**A table of point defects in crystals that contain cadmium with density of states near the Fermi level and distance to the site's neighbours**

The density of states near the Fermi level and distance to the site's neighbours below are computed values. We got them with PBEsol in VASP, for 7 point defects in crystals that contain cadmium.

| crystal | crystal structure | defect | DOS within 0.4 eV of the Fermi level (states/eV per atom) | mean distance to neighbours (Å) |
|---|---|---|---|---|
| MgCd3 | P6_3/mmc | Ag-doped, cell of 24 atoms | 0.278 | 3.02 |
| CdSnP2 | R3m | 12.5% Te | 0.195 | 2.78 |
| CdPbTe2 | R-3m | 25% Al | 0.192 | 2.95 |
| Cd | hcp | 4.17% Li | 0.289 | 3.04 |
| In3Cd5 | P3m1 | 20% Mg | 0.399 | 3.12 |
| CdAg | CsCl type | 25% Li | 0.257 | 2.86 |
| Cd2SO | Cmmm | Cl-doped, +0.5% biaxial strain in the (110) plane, cell of 32 atoms | 0.054 | 2.61 |

For the density of states near the Fermi level, the two ends are In3Cd5 with 20% Mg at 0.399 states/eV per atom and Cl-doped Cd2SO at 0.054 states/eV per atom. Put the density of states near the Fermi level next to the distance to the site's neighbours. Mostly, when one goes up, so does the other. Here's an exception. The density of states near the Fermi level of CdSnP2 with 12.5% Te, 0.195 states/eV per atom, is higher than the 0.192 states/eV per atom of CdPbTe2 with 25% Al. Even so, the distance to the site's neighbours of CdSnP2 with 12.5% Te is smaller: 2.78 Å, where CdPbTe2 with 25% Al has 2.95 Å.